### Crystals of four elements: calculated net spin moments per atom

This table covers 10 crystals of four elements. The columns give net spin moments per atom, calculated with HSEsol using VASP 6.6.1. The geometries used here were relaxed with PBEsol first. The formula of each crystal fixes its mean atomic mass. The calculations play no part in it.

| crystal | structure | net moment per atom (μB) | mean atomic mass (u) |
|---|---|---|---|
| NbVAs2Cl2 | P2/m | 0.000 | 60.77 |
| FeAg2SnS4 | Fmm2 | 0.000 | 64.82 |
| Na2Mn2SbAs | P4mm | 0.000 | 58.76 |
| Zr2HfVS8 | C222 | 0.083 | 55.70 |
| Sr2NbRuO6 | P4/mbm | 0.111 | 46.52 |
| CsLiMn3O6 | C2 | 0.273 | 36.42 |
| Cr2GaCuSe6 | R3 | 0.452 | 71.11 |
| La2ScFeO6 | Pm | 0.500 | 47.46 |
| LiMnPO4 | Pnma | 0.714 | 22.41 |
| SrEuAsI | R3m | 1.750 | 110.35 |

In these data, the mean atomic mass does not follow the net spin moment per atom in any clear way.